Worked example: substitution energy, distance to the site's neighbours and change in volume per atom for point defects in crystals that contain titanium

Each row of the table is one of 16 point defects in crystals that contain titanium. The columns give substitution energy, distance to the site's neighbours and change in volume per atom, calculated with rev-vdW-DF2 and the program VASP 6.6.1.

\begin{tabular}{lrrrrr}
\hline
crystal & crystal structure & defect & substitution energy (eV) & mean distance to neighbours (Å) & change in volume (\%) \\
\hline
TiPtS4 & P-3m1 & N-doped, cell of 24 atoms & 1.16 & 1.9446 & -3.49 \\
HfTiTe2Se2 & Pm & As-doped, cell of 24 atoms & 0.80 & 2.5938 & -1.64 \\
TiMoS4 & R3m & P-doped, cell of 24 atoms & 2.19 & 2.4207 & -1.16 \\
TiSe2 & CdI2 type & S-doped, cell of 27 atoms & -0.47 & 2.4167 & -0.59 \\
TiCl3 & P6\_3/mcm & Ru-doped, cell of 24 atoms & 3.99 & 2.3808 & -0.52 \\
TiMoTe3Se & P3m1 & Br-doped, cell of 24 atoms & 0.39 & 2.6358 & -0.21 \\
TiWTe2Se2 & P-6m2 & I-doped, cell of 24 atoms & -0.07 & 2.7504 & -0.12 \\
TiTe2 & CdI2 type & Nb-doped, cell of 27 atoms & 0.97 & 2.8017 & -0.09 \\
TiSn2S6 & P-3m1 & Sb-doped, cell of 36 atoms & 0.91 & 2.6139 & 0.18 \\
TiS3 & P2\_1/m & Sc-doped, cell of 32 atoms & -0.11 & 2.6223 & 1.30 \\
TiS2 & CdI2 type & Bi-doped, +1\% biaxial strain in the (0001) plane, cell of 27 atoms & 4.70 & 2.6586 & 1.52 \\
Ti2SnS6 & P-31m & In-doped, cell of 27 atoms & 3.35 & 2.6071 & 1.61 \\
ZrTiTeSe3 & Pm & Hf-doped, cell of 24 atoms & -0.57 & 2.7010 & 1.91 \\
Ti2TeSe3 & P3m1 & I-doped, cell of 24 atoms & -0.05 & 2.8189 & 2.27 \\
TiMoTe2S2 & P-6m2 & Br-doped, cell of 24 atoms & 1.17 & 2.6613 & 2.47 \\
ZrTiSeS3 & P3m1 & I-doped, cell of 24 atoms & -0.18 & 2.8415 & 2.61 \\
\hline
\end{tabular}

For I-doped ZrTiSeS3 the change in volume per atom is 2.61 %, the largest value in the table. For N-doped TiPtS4 it is -3.49 %, the smallest value. Next we compare the change in volume per atom with the distance to the site's neighbours. Crystals with a larger change in volume per atom mostly have a larger distance to the site's neighbours as well. In-doped Ti2SnS6 and I-doped TiWTe2Se2 run against this tendency. Although In-doped Ti2SnS6 has the larger change in volume per atom (1.61 %, compared with -0.12 % for I-doped TiWTe2Se2), its distance to the site's neighbours of 2.6071 Å is smaller than the 2.7504 Å of I-doped TiWTe2Se2.

The defects have no net charge. Atoms removed or added are exchanged with the pure elements.